Here you will find calculated values of the Poisson's ratio and formation energy for 9 crystals of space group I4/mmm. The calculations were done with r2SCAN in the unnamed plane-wave code. Please keep in mind that the mean atomic mass follows from the formula alone and did not come out of the calculations.

```
crystal    mean atomic mass (u)  Poisson's ratio  formation energy (eV/atom)
NbAl5Ni2                  43.15            0.232                      −0.562
LiPt8                    174.18            0.329                      −0.201
Ba8Sb4H2O                106.91            0.242                      −1.418
MnCo5Pt2                  92.47            0.289                      −0.181
La3Te2S                  117.33            0.291                      −1.988
Pd3Mo                    103.80            0.319                      −0.036
NiSi2                     38.29            0.388                       0.108
Cr2Pd5Pt                 103.90            0.332                      −0.176
TiIr3                    156.13            0.253                      −0.644
```

- The Poisson's ratio ranges from 0.232 for NbAl5Ni2 to 0.388 for NiSi2.
- The Poisson's ratio and the formation energy tend to go together in this table: a higher Poisson's ratio usually comes with a higher formation energy.
- Not every pair follows the trend. La3Te2S, whose Poisson's ratio is higher than that of NbAl5Ni2 (0.291 versus 0.232), has a formation energy of −1.988 eV/atom, which is lower than the −0.562 eV/atom found for NbAl5Ni2.
- Although MnCo5Pt2 and La3Te2S are almost equal in Poisson's ratio (0.289 against 0.291), the formation energy of MnCo5Pt2 is −0.181 eV/atom and that of La3Te2S is −1.988 eV/atom.